In the following table, 13 crystals of space group P4/mmm that contain arsenic are compared by their elastic constant C44, elastic constant C13, elastic constant C12 and shear modulus. These values come from calculations with PET-OMAD-S in UPET.

```
crystal     C44 (GPa)  C13 (GPa)  C12 (GPa)  shear modulus (GPa)
Cu6AsP             36      111.3      107.0                37.62
Ag6AsP             32       93.5       93.5                29.22
Zn2AsH             25       41.9       80.3                29.76
LiCu4As2P           6       40.1       33.8                14.05
Li2InAs            30       33.6       42.1                16.84
CaMg2AsN           55       29.8       65.3                62.79
Sc5GaAs6           24       29.7       83.6                42.40
Zn4InAs3            8       29.6       20.3                14.30
Li2Mg3As2S         23       29.0       51.8                25.77
RbZn4As3           14       20.4       17.6                17.68
KZn4As3            11       18.5       15.2                16.72
Cs2CuAsBr6         14       17.6       17.4                15.56
Ca6AsPCl6          21       13.9       14.1                28.55
```

There is a general tendency for the elastic constant C13 and the elastic constant C12 to rise together, so a higher elastic constant C13 usually comes with a higher elastic constant C12. LiCu4As2P departs from this tendency: its elastic constant C13 is higher than that of Sc5GaAs6 (40.1 GPa against 29.7 GPa), yet its elastic constant C12 is lower (33.8 GPa against 83.6 GPa). If the table is split, the 4 crystals that contain phosphorus give a mean elastic constant C13 of 64.7 GPa, and the remaining crystals give 27.8 GPa. With 29.8 GPa and 29.6 GPa, CaMg2AsN and Zn4InAs3 are very close in elastic constant C13. Their elastic constant C12, however, is 65.3 GPa for CaMg2AsN and 20.3 GPa for Zn4InAs3.